For 7 crystals of space group Pm that contain lead, we calculated the lattice parameter b and bulk modulus with PBEsol, using the unnamed code. The results are collected in the table below.

| crystal | b (Å) | bulk modulus (GPa) |
|---|---|---|
| Si7PbC8 | 3.1468 | 201.5 |
| Si3Ge2PbN8 | 3.0552 | 140.9 |
| ZrTi2Pb3O9 | 3.9600 | 91.9 |
| Si7Pb | 3.9153 | 79.0 |
| Ba2SrPbI2Cl2F4 | 4.2495 | 31.5 |
| CsRb3Pb4Br12 | 4.5284 | 15.8 |
| Cs3RbPb4Br12 | 4.5390 | 15.3 |

Crystals with a higher bulk modulus tend to have a smaller lattice parameter b, though not necessarily without exceptions. Si7PbC8 and Si3Ge2PbN8 run against this pattern. Si7PbC8 has the higher bulk modulus (201.5 GPa vs. 140.9 GPa), and still its lattice parameter b, 3.1468 Å, is larger than the 3.0552 Å found for Si3Ge2PbN8. Si7PbC8 has the highest bulk modulus in the table, at 201.5 GPa, and Cs3RbPb4Br12 has the lowest bulk modulus, at 15.3 GPa. Of the crystals listed, 3 contain silicon. Their bulk modulus averages 140.5 GPa, against 38.6 GPa for the remaining ones.